Calculated change in volume per atom and distance to the site's neighbours for point defects in crystals that contain selenium

Calculated values of the change in volume per atom and distance to the site's neighbours are reported for 14 point defects in crystals that contain selenium. All calculations were performed with VASP at the PBE+D3(BJ) level.

| crystal | crystal structure | defect | change in volume (%) | mean distance to neighbours (Å) |
|---|---|---|---|---|
| MoSeS | P3m1 | 25% Br | 1.322 | 2.6886 |
| Mo2SeS3 | Pmn2_1 | 16.7% P | −2.880 | 2.4098 |
| TaMoSe2S2 | P-6m2 | 25% Sb | 1.876 | 2.7505 |
| Sn4Se3S5 | P3m1 | 25% Bi | 1.979 | 2.8369 |
| CrMoSe2S2 | P3m1 | 12.5% I | 1.907 | 2.7712 |
| VSeS | P3m1 | 8.33% Br | 0.375 | 2.5349 |
| SnSeS | P3m1 | 20% Br | 2.877 | 2.9623 |
| PtSnSe4 | P-3m1 | Al-doped, cell of 24 atoms | −3.148 | 2.5906 |
| WMoSeS3 | P3m1 | 16.7% P | −0.686 | 2.4282 |
| Sb2Te2Se | R-3m | 7.14% P, +2% biaxial strain in the (0001) plane | −1.218 | 2.6589 |
| WMo3Te2Se6 | P3m1 | I-doped, cell of 36 atoms | −0.054 | 2.7531 |
| TaMoSe4 | P-6m2 | Bi-doped, cell of 24 atoms | 0.962 | 2.8772 |
| Se | P3_221 | I-doped, cell of 27 atoms | 2.281 | 2.9608 |
| Hf2TeSe2S | P3m1 | Cl-doped, +1.2% biaxial strain in the (0001) plane, cell of 24 atoms | 0.258 | 2.6959 |

Crystals with a larger change in volume per atom tend to show a larger distance to the site's neighbours as well. This tendency is not followed by MoSeS with 25% Br and I-doped WMo3Te2Se6. Although the change in volume per atom of MoSeS with 25% Br is larger (1.322 % against −0.054 %), its distance to the site's neighbours of 2.6886 Å is smaller than the 2.7531 Å of I-doped WMo3Te2Se6.

Another deviation is observed for TaMoSe2S2 with 25% Sb relative to Bi-doped TaMoSe4. The change in volume per atom of TaMoSe2S2 with 25% Sb is larger, at 1.876 % compared with 0.962 %, whereas its distance to the site's neighbours is smaller, at 2.7505 Å compared with 2.8772 Å. The upper end of the change in volume per atom range is occupied by SnSeS with 20% Br (2.877 %) and the lower end by Al-doped PtSnSe4 (−3.148 %).